# Crystals that contain gallium: computed volume per atom and density

For 14 crystals that contain gallium, the volume per atom and density given here come from PBEsol calculations run in GPAW 26.7.0. The mean atomic mass needs no calculation of the crystal and is derived from the formula alone.

```
crystal        structure  mean atomic mass (u)  volume per atom (Å³)  density (g/cm³)
Ga2InBiSb2          P3m1                   118                31.464            6.217
AlGaIn4Sb4As2         Cm                    99                30.163            5.473
GaIn2TlTe4          I222                   127                29.763            7.073
Al2GaAu3Se6           Cm                    99                25.038            6.568
AlGa2InSb4          P222                    96                23.784            6.705
AlGa5As6            P31m                    69                22.999            4.965
GaAlSb2             C222                    85                22.789            6.198
Ga2CdS4             Ama2                    54                22.459            4.015
AlGa5P6               Cm                    47                20.603            3.771
Al2GaInS6             Cm                    43                19.950            3.586
Ga8AgPt             C222                    86                17.822            8.020
Ga6CuIr            P-6m2                    84                16.108            8.686
AlGaCu6             Pmm2                    60                12.125            8.183
AlGa2N3             P3m1                    35                11.416            5.053
```

As a rule, though not strictly, mean atomic masses and volumes per atom rise together in this table. Ga8AgPt and AlGa5As6 go against this tendency: Ga8AgPt has the higher mean atomic mass (86 u against 69 u), yet its volume per atom is smaller (17.822 Å³ against 22.999 Å³). The mean volume per atom is 27.025 Å³ for the 5 crystals that contain indium and 19.040 Å³ for all others.